Listed below are 7 crystals of space group P6_3/mmc with their band gaps, as computed with r2SCAN+D4 in VASP. Structural relaxation preceded these calculations and was performed with PBEsol. The mean atomic mass is not a result of the calculations. It follows from the chemical formula.

```
crystal  band gap (eV)  mean atomic mass (u)
CsAuO2             0.0                 90.47
NaLiTe2            0.3                 71.28
CsInO2             2.7                 69.93
CaIn2P2            0.9                 66.33
NaLiSe2            0.7                 46.97
NaLiS2             1.7                 23.51
C                  3.5                 12.01
```

In general, the mean atomic mass is lower where the band gap is larger. Contrary to this tendency, the mean atomic mass of CsInO2 (69.93 u) is higher than that of NaLiSe2 (46.97 u), even though the band gap of CsInO2 (2.7 eV) is larger than that of NaLiSe2 (0.7 eV). Of the crystals listed, C has the largest band gap (3.5 eV) and CsAuO2 the smallest (0.0 eV).